**Computed formation energy, Poisson's ratio, Young's modulus and transverse speed of sound for crystals that contain cadmium**

For 11 crystals that contain cadmium, the formation energy, Poisson's ratio, Young's modulus and transverse speed of sound given in the table were obtained from PBE calculations performed with the unnamed code.

```
crystal             formation energy (eV/atom)  Poisson's ratio  Young's modulus (GPa)  transverse speed of sound (km/s)
Al2CdS4 (spinel)                         −0.97           0.3141                   88.9                               3.1
BeCdSn2P4 (I-4)                          −0.16           0.2568                   94.7                               2.9
Zn3CdO4 (Pm-3m)                          −1.12           0.3424                  143.2                               2.8
Cd2SnO4 (spinel)                         −1.21           0.3696                   97.5                               2.3
MgZnCd2O4 (Amm2)                         −1.48           0.3833                   68.5                               2.2
Cd2AgCCl (P4/mmm)                         0.28           0.3522                   64.2                               1.9
ZnCd3Se4 (P-43m)                         −0.64           0.3368                   46.4                               1.8
Cd3Hg2Se2S3 (R3m)                        −0.45           0.3550                   42.0                               1.6
Cd2HgSe2S (I-4m2)                        −0.49           0.3531                   41.0                               1.6
CdTe (zinc blende)                       −0.46           0.3308                   35.7                               1.6
GaCd3C (Pm-3m)                            0.73           0.4071                   32.0                               1.3
```

The Young's modulus ranges from 32.0 GPa for GaCd3C to 143.2 GPa for Zn3CdO4. Across the table, the Young's modulus generally follows the transverse speed of sound: where the transverse speed of sound is higher, the Young's modulus is usually higher too. This trend does not hold for every pair, however. Of Al2CdS4 and Zn3CdO4, Al2CdS4 has the higher transverse speed of sound (3.1 km/s against 2.8 km/s), yet its Young's modulus (88.9 GPa) is lower than that of Zn3CdO4 (143.2 GPa). Averaged over the 3 crystals that contain oxygen, the Young's modulus is 103.1 GPa, compared with 55.6 GPa for the others.